### Films with (110) faces: calculated work function and maximum atomic spin moment

This table collects the work function and maximum atomic spin moment of 8 films with (110) faces. Each value was calculated in SIESTA 5.4.2 with optB88-vdW. All calculations start from structures relaxed beforehand with PBEsol.

| crystal | crystal structure | film | work function (eV) | max. spin moment of an atom (μB) |
|---|---|---|---|---|
| MnFeNiPd(110) | P4mm | 5.7 Å | 4.460 | 4.14 |
| FeNiPt2(110) | Pmmm | 8.6 Å | 5.188 | 3.17 |
| Fe2NiPt(110) | Pmmm | 4.2 Å | 4.810 | 3.04 |
| CrCo2Si(110) | Heusler | 5.9 Å | 4.662 | 2.56 |
| CoPd(110) | Pmmm | 8.5 Å | 5.098 | 1.89 |
| CoNi2Cu2(110) | I4/mmm | 7.0 Å | 4.734 | 1.82 |
| TiVGe4(110) | F222 | 8.5 Å | 4.013 | 1.62 |
| CdCoIrSi(110) | P4mm | 8.0 Å | 4.698 | 0.67 |

Of all entries, FeNiPt2(110) shows the largest work function and TiVGe4(110) the smallest, with values of 5.188 eV and 4.013 eV. The values in the table reveal no clear connection between work function and maximum atomic spin moment. CrCo2Si(110) and CdCoIrSi(110) differ little in work function (4.662 eV and 4.698 eV) but markedly in maximum atomic spin moment (2.56 μB and 0.67 μB).